Point defects in crystals that contain aluminium and their defect formation energy and density of states near the Fermi level

Each row of the table is one of 10 point defects in crystals that contain aluminium. The columns give the defect formation energy and density of states near the Fermi level from r2SCAN calculations. VASP was used for all of them.

| crystal | crystal structure | defect | defect formation energy (eV) | DOS within 0.4 eV of the Fermi level (states/eV per atom) |
|---|---|---|---|---|
| La2Al2I | P6_3/mmc | I vacancy, cell of 39 atoms | 4.24 | 0.48 |
| La3Al11 | Immm | La vacancy (site 2 of 2), cell of 27 atoms | 3.47 | 0.34 |
| TiNbAlC | P-3m1 | C vacancy (next to 6 Ti), cell of 31 atoms | 3.32 | 0.42 |
| La3AlO | Pm-3m | Al vacancy, cell of 39 atoms | 2.91 | 0.70 |
| ZrAl2Ga | I4/mmm | Al vacancy, cell of 35 atoms | 2.64 | 0.36 |
| LiAl2Rh | Heusler | Al vacancy, cell of 31 atoms | 2.15 | 0.36 |
| NbAlCo2 | Heusler | Co-on-Nb antisite, cell of 32 atoms | 1.66 | 0.33 |
| Th2AlH4 | I4/mcm | Al vacancy, cell of 41 atoms | 1.65 | 0.32 |
| ThLuAl6 | P-6m2 | Lu-on-Al antisite (12-fold site), cell of 24 atoms | 1.15 | 0.38 |
| Al3Fe5 | Im-3m | Fe-on-Al antisite, cell of 32 atoms | 0.22 | 0.73 |

The highest density of states near the Fermi level in the table is that of the Fe-on-Al antisite in Al3Fe5. The lowest is that of the Al vacancy in Th2AlH4. Compare the density of states near the Fermi level with the defect formation energy. No clear pattern connects the two in this table.

Two conventions apply. The defects are neutral. Their energies refer to exchange of atoms with the pure elements.